# Table of change in volume per atom and distance to the site's neighbours for point defects in crystals that contain tellurium

For 10 point defects in crystals that contain tellurium, SevenNet-l3i5 calculations in SevenNet 0.13.0 yield the change in volume per atom and distance to the site's neighbours shown in the table.

<table>
<tr><th>crystal</th><th>crystal structure</th><th>defect</th><th>change in volume (%)</th><th>mean distance to neighbours (Å)</th></tr>
<tr><td>PdPtTe2</td><td>P2_1/m</td><td>12.5% Ag</td><td>0.7</td><td>2.826</td></tr>
<tr><td>Zn3Hg3TeSe5</td><td>P3m1</td><td>20% Bi</td><td>3.4</td><td>2.909</td></tr>
<tr><td>CdHgTeSe</td><td>R3m</td><td>As-doped, cell of 28 atoms</td><td>-0.3</td><td>2.631</td></tr>
<tr><td>Te</td><td>P3_121</td><td>I-doped, cell of 27 atoms</td><td>1.7</td><td>3.172</td></tr>
<tr><td>Mg2Zn2Hg3Te7</td><td>Cm</td><td>Ga-doped, cell of 28 atoms</td><td>0.6</td><td>2.728</td></tr>
<tr><td>ZnHg4Te5</td><td>R3m</td><td>As-doped, cell of 30 atoms</td><td>-1.6</td><td>2.613</td></tr>
<tr><td>HgTe</td><td>zinc blende</td><td>25% Bi</td><td>0.2</td><td>2.877</td></tr>
<tr><td>Cd5TeSe2S2</td><td>I-4m2</td><td>10% Ga</td><td>-1.7</td><td>2.584</td></tr>
<tr><td>Mg3Te2Se</td><td>I-4m2</td><td>6.67% Mn</td><td>-0.5</td><td>2.645</td></tr>
<tr><td>CdTe</td><td>zinc blende</td><td>Sn-doped, cell of 32 atoms</td><td>1.3</td><td>3.083</td></tr>
</table>

I-doped Te has the largest distance to the site's neighbours in the table, at 3.172 Å, and Cd5TeSe2S2 with 10% Ga the smallest, at 2.584 Å. Crystals with a larger change in volume per atom mostly have a larger distance to the site's neighbours as well.

PdPtTe2 with 12.5% Ag and HgTe with 25% Bi go the other way. PdPtTe2 with 12.5% Ag has the larger change in volume per atom, 0.7 % against 0.2 %, and still its distance to the site's neighbours is smaller, 2.826 Å against 2.877 Å. For the 4 crystals that contain selenium, the distance to the site's neighbours averages 2.692 Å. The rest average 2.883 Å.